**Table of electron affinity, minimum direct gap and ionisation energy for films with (11-20) faces**

For 13 films with (11-20) faces, the electron affinity, minimum direct gap and ionisation energy listed here were obtained from calculations with PBE+D3, carried out in CP2K. These calculations start from structures that had been relaxed with PBEsol.

```
crystal            crystal structure                    film  electron affinity (eV)  minimum direct gap (eV)  ionisation energy (eV)
LaAgO2(11-20)                   R-3m                   7.6 Å                     1.7                    2.818                    4.19
SiGe2Sn(11-20)                   R3m         4.1 Å, H-capped                     3.1                    2.003                    4.97
Zn2SeS(11-20)                   P3m1                   5.8 Å                     3.4                    2.594                    6.03
CdHgTeSe(11-20)                  R3m                   4.5 Å                     3.6                    1.653                    5.24
MgZnSe2(11-20)                     –  8 Å, Se at the surface                     3.7                    2.292                    6.00
Al2GaN3(11-20)                  P3m1                   4.7 Å                     3.7                    1.625                    5.25
Mg2Zn2Se3O(11-20)                  –   8 Å, O at the surface                     3.7                    1.673                    5.42
Al2SbAs(11-20)                  P3m1                   4.2 Å                     3.8                    1.787                    5.50
MgZn3O4(11-20)                  P3m1                   6.5 Å                     4.1                    1.817                    5.95
AlInCu2O4(11-20)               P-3m1                   7.7 Å                     4.2                    0.222                    4.40
CdO(11-20)                  wurtzite                   3.6 Å                     4.7                    1.402                    6.01
AlInO3(11-20)                    R3c                   7.7 Å                     4.9                    1.806                    6.69
Al2AsP(11-20)                    R3m                   5.9 Å                     5.1                    0.285                    5.36
```

Of the crystals in the table, LaAgO2(11-20) has the largest minimum direct gap, at 2.818 eV, and AlInCu2O4(11-20) the smallest, at 0.222 eV. Taken as a whole, the table shows a smaller electron affinity for crystals whose minimum direct gap is larger.

An exception is found in MgZn3O4(11-20) and CdHgTeSe(11-20). The minimum direct gap of MgZn3O4(11-20) is larger (1.817 eV against 1.653 eV), but its electron affinity, at 4.1 eV, is larger than that of CdHgTeSe(11-20), at 3.6 eV. An additional case of this kind is given by AlInO3(11-20) and Al2GaN3(11-20), for which the larger minimum direct gap belongs to AlInO3(11-20) (1.806 eV, compared with 1.625 eV for Al2GaN3(11-20)), whereas the electron affinity of AlInO3(11-20) is larger (4.9 eV, compared with 3.7 eV). The mean minimum direct gap is 1.145 eV for the 5 crystals that contain aluminium, as against 2.031 eV for the rest of the table.